# Tellurium vacancies: maximum shift of a host atom, outward shift of the neighbours and defect formation energy

This table holds calculated values of maximum shift of a host atom, outward shift of the neighbours and defect formation energy for 11 tellurium vacancies. The calculations used PET-OMat-S and were run in UPET 0.3.1.

| crystal | crystal structure | defect | max. shift of a host atom (Å) | mean outward shift of neighbours (Å) | defect formation energy (eV) |
|---|---|---|---|---|---|
| Zn2CdTe2S | Cm | Te vacancy (next to 2 Cd and 2 Zn), cell of 35 atoms | 0.79 | -0.12 | 1.970 |
| SnSb2Te2S2 | R-3m | Te vacancy, cell of 27 atoms | 0.66 | -0.14 | -0.142 |
| Cs2MnTe2 | Ibam | Te vacancy, cell of 29 atoms | 0.30 | -0.06 | 3.371 |
| SrBi2Te4 | – | Te vacancy (6-fold site), sheet, cell of 27 atoms | 0.37 | -0.06 | 2.438 |
| Cs2Te3 | Cmc2_1 | Te vacancy (7-fold site), cell of 29 atoms | 0.46 | -0.31 | -0.727 |
| LiTa2AgTe6 | C2/m | Te vacancy (next to 2 Ag, 3 Ta and 7 Te), cell of 29 atoms | 1.29 | -0.29 | 0.767 |
| Mg2CdHgTe4 | Cm | Te vacancy (next to 2 Cd and 2 Mg), cell of 31 atoms | 0.93 | -0.12 | 2.765 |
| KLiTe | P4/nmm | Te vacancy, +1.5% biaxial strain in the (001) plane, cell of 23 atoms | 0.04 | 0.00 | 4.018 |
| IrTeSe | R3 | Te vacancy (site 1 of 2), cell of 23 atoms | 0.22 | 0.03 | 1.381 |
| Mg3ZnTe2S2 | Cmm2 | Te vacancy, cell of 31 atoms | 0.93 | -0.20 | 2.975 |
| GeSb2Te3Se | – | Te vacancy (next to 3 Ge and 3 Sb), sheet, cell of 27 atoms | 0.44 | -0.11 | 1.204 |

Crystals with a larger outward shift of the neighbours mostly have a smaller maximum shift of a host atom. The Te vacancy in Mg2CdHgTe4 and the Te vacancy in Cs2Te3 go against this tendency. The Te vacancy in Mg2CdHgTe4 has the larger outward shift of the neighbours (-0.12 Å against -0.31 Å), yet its maximum shift of a host atom, 0.93 Å, is larger than that of the Te vacancy in Cs2Te3, 0.46 Å.